Computed elastic constant C44, transverse speed of sound and formation energy of crystals of four elements

The table covers 10 crystals of four elements. Their elastic constant C44, transverse speed of sound and formation energy were not measured but calculated, using PET-OMAD-S as implemented in UPET 0.3.1.

```
crystal     structure  C44 (GPa)  transverse speed of sound (km/s)  formation energy (eV/atom)
CuAuSnBi         P3m1      28.67                               1.5                      −0.057
AlIn4BP6         P3m1      29.12                               2.6                      −0.069
AlGa2In3P6       P31m      29.35                               2.9                      −0.296
AlGaCdTe4         I-4      24.85                               1.8                      −0.360
Pb4TeSeS2         R3m      43.46                               1.7                      −0.489
Cd4TeSe2S       P-42m      21.42                               1.6                      −0.518
Zn4TeSe2S        P3m1      21.72                               2.2                      −0.604
ZrNb2Mo3N6       P3m1     209.98                               4.5                      −0.932
TaNb2CN2        P-6m2     154.88                               4.1                      −1.032
MgTiAl2N4       P-6m2     122.68                               5.0                      −1.200
```

A higher transverse speed of sound tended to go with a higher elastic constant C44 in this table. AlIn4BP6 and Pb4TeSeS2 did not fit this. The transverse speed of sound of AlIn4BP6 was higher (2.6 km/s against 1.7 km/s), but its elastic constant C44, 29.12 GPa, was lower than the 43.46 GPa of Pb4TeSeS2. Averaged over the 3 crystals that contain nitrogen, the elastic constant C44 was 162.51 GPa. For the remaining crystals the mean was 28.37 GPa. Of all entries, ZrNb2Mo3N6 had the highest elastic constant C44, at 209.98 GPa, and Cd4TeSe2S the lowest, at 21.42 GPa.